A table of volume per atom, formation energy and density for crystals of space group Pnnm

Using UPET 0.3.1 with PET-OMat-S, the volume per atom, formation energy and density were calculated for 7 crystals of space group Pnnm. The table below shows what came out.

```json
[
  {"crystal": "SiN", "volume per atom (Å³)": 12.74, "formation energy (eV/atom)": -0.8942, "density (g/cm³)": 2.7},
  {"crystal": "CrB4", "volume per atom (Å³)": 7.38, "formation energy (eV/atom)": -0.2848, "density (g/cm³)": 4.3},
  {"crystal": "FeS2", "volume per atom (Å³)": 13.56, "formation energy (eV/atom)": -0.5224, "density (g/cm³)": 4.9},
  {"crystal": "FeSe2", "volume per atom (Å³)": 16.59, "formation energy (eV/atom)": -0.3608, "density (g/cm³)": 7.1},
  {"crystal": "Ag2B", "volume per atom (Å³)": 15.71, "formation energy (eV/atom)": 0.7563, "density (g/cm³)": 8.0},
  {"crystal": "FeTe2", "volume per atom (Å³)": 21.26, "formation energy (eV/atom)": -0.1838, "density (g/cm³)": 8.1},
  {"crystal": "Pt2Si", "volume per atom (Å³)": 15.59, "formation energy (eV/atom)": -0.4862, "density (g/cm³)": 14.8}
]
```

In this table, a larger volume per atom mostly comes with a higher density. We should read this as a tendency, since not every pair of crystals follows it. We can see an exception when we compare FeSe2 with Pt2Si. FeSe2 has the larger volume per atom (16.59 Å³ against 15.59 Å³), and yet its density of 7.1 g/cm³ is lower than the 14.8 g/cm³ of Pt2Si. Let us recall how density is found. We take the mean atomic mass in u, divide it by the volume per atom in Å³, and multiply by 1.6605. The result is the density in g/cm³.